Exercise: defect formation energy and density of states near the Fermi level of point defects in crystals that contain selenium

Each row of the table is one of 6 point defects in crystals that contain selenium. The columns give defect formation energy and density of states near the Fermi level, calculated with PBE+D3(BJ) and the program VASP 6.6.1.

```
crystal	crystal structure	defect	defect formation energy (eV)	DOS within 0.4 eV of the Fermi level (states/eV per atom)
PtSe2	CdI2 type	Se interstitial, cell of 28 atoms	3.74	0.383
Zr3TiSe7S	P3m1	Se vacancy (site 3 of 7), cell of 35 atoms	3.11	0.317
TiSeS	P3m1	Se interstitial, cell of 28 atoms	2.48	0.408
Pd2Te2SeS	P3m1	Se-on-Pd antisite (next to 6 Te), cell of 36 atoms	1.19	0.457
TiSe2	CdI2 type	Cu interstitial, −3.6% biaxial strain in the (0001) plane, cell of 28 atoms	0.20	0.382
PtTeSe	P3m1	Se-on-Te antisite, cell of 27 atoms	0.10	0.327
```

For the Se-on-Pd antisite in Pd2Te2SeS the density of states near the Fermi level is 0.457 states/eV per atom, the highest value in the table. For the Se vacancy in Zr3TiSe7S it is 0.317 states/eV per atom, the lowest value. Plotting the defect formation energy against the density of states near the Fermi level would give a scattered picture. In this table the two show no clear connection. Two crystals can match in the density of states near the Fermi level and still differ in the defect formation energy. For the Se interstitial in PtSe2 and the Cu interstitial in TiSe2 the densities of states near the Fermi level are 0.383 states/eV per atom and 0.382 states/eV per atom. The defect formation energies are 3.74 eV and 0.20 eV. The defects are neutral. Their energies are for atoms exchanged with the pure elements.